Calculated effective hole mass and minimum direct gap for crystals that contain hafnium

For 14 crystals that contain hafnium I calculated the effective hole mass and minimum direct gap with GLLB-SC, using GPAW 26.7.0. The results are in the table below. All structures come from an earlier relaxation with r2SCAN+D3(BJ). Mean atomic masses are not from the calculations but from the formulas. Whether these crystals can all be made is outside what the calculations show, and a few of them exist only on paper.

```
crystal    structure  mean atomic mass (u)  hole mass (mₑ)  minimum direct gap (eV)
HfPtSe2S2         Pm                 99.27             1.0                     1.26
ZrHfSe3S          Cm                 89.78             0.3                     1.23
HfSn4Se10      P-3m1                 96.20             0.3                     1.56
HfS2       CdI2 type                 80.87             0.9                     2.94
HfSeS           C2/m                 96.51             0.3                     1.39
HfSn2S6        P-3m1                 67.59             1.2                     2.75
ZrHf4Se10       C2/m                106.33             0.3                     1.20
ZrHfTiS6          R3                 56.66             0.8                     1.87
HfPtSe2S2       P3m1                 99.27             1.4                     1.78
Hf2Se3S           Pm                104.33             0.3                     1.46
HfSeS           P2/m                 96.51             0.3                     1.55
ZrHfS4          C2/m                 66.33             0.9                     1.98
Hf3Se2S4         P-1                 91.29             0.8                     2.25
HfS2          P6_3mc                 80.87             0.9                     3.02
```

Crystals with a larger minimum direct gap mostly have a lower mean atomic mass, though not in every case. One case against the trend: for HfPtSe2S2 (P3m1) the minimum direct gap is 1.78 eV and the mean atomic mass is 99.27 u, for ZrHfSe3S the minimum direct gap is 1.23 eV and the mean atomic mass is 89.78 u. The larger minimum direct gap here comes with the higher mean atomic mass. I also found HfS2 (CdI2 type) and ZrHfTiS6 going against it. With 2.94 eV against 1.87 eV, HfS2 (CdI2 type) has a larger minimum direct gap than ZrHfTiS6, while its mean atomic mass of 80.87 u is higher than that of ZrHfTiS6, which is 56.66 u. Mean minimum direct gap: 1.52 eV for the 9 crystals that contain selenium, 2.51 eV for all others.